**Computed c-axis lattice thermal conductivity at 300 K and maximum zone-centre phonon frequency without LO shift of crystals of space group P6_3/mmc**

For 6 crystals of space group P6_3/mmc, c-axis lattice thermal conductivity at 300 K and maximum zone-centre phonon frequency without LO shift were calculated with PET-OMat-S in UPET and are tabulated below. Unlike the other columns, the mean atomic mass is fixed by the formula alone.

| crystal | c-axis lattice thermal conductivity at 300 K (W/(m K)) | max. phonon at Γ, no LO shift (cm⁻¹) | mean atomic mass (u) |
|---|---|---|---|
| AlCuO2 | 48 | 817 | 30.6 |
| CuScO2 | 26 | 719 | 35.1 |
| GaCuO2 | 22 | 716 | 41.3 |
| InCuO2 | 25 | 679 | 52.6 |
| GaInO3 | 14 | 626 | 46.5 |
| Si | 104 | 506 | 28.1 |

Where the mean atomic mass is higher, the c-axis lattice thermal conductivity at 300 K is usually lower. Compared with GaCuO2, InCuO2 has a higher mean atomic mass, 52.6 u against 41.3 u, but a higher c-axis lattice thermal conductivity at 300 K, 25 W/(m K) against 22 W/(m K). The c-axis lattice thermal conductivity at 300 K ranges from 14 W/(m K) for GaInO3 to 104 W/(m K) for Si. The c-axis lattice thermal conductivity at 300 K is not monotonic down the group (AlCuO2 48 W/(m K), GaCuO2 22 W/(m K), InCuO2 25 W/(m K)).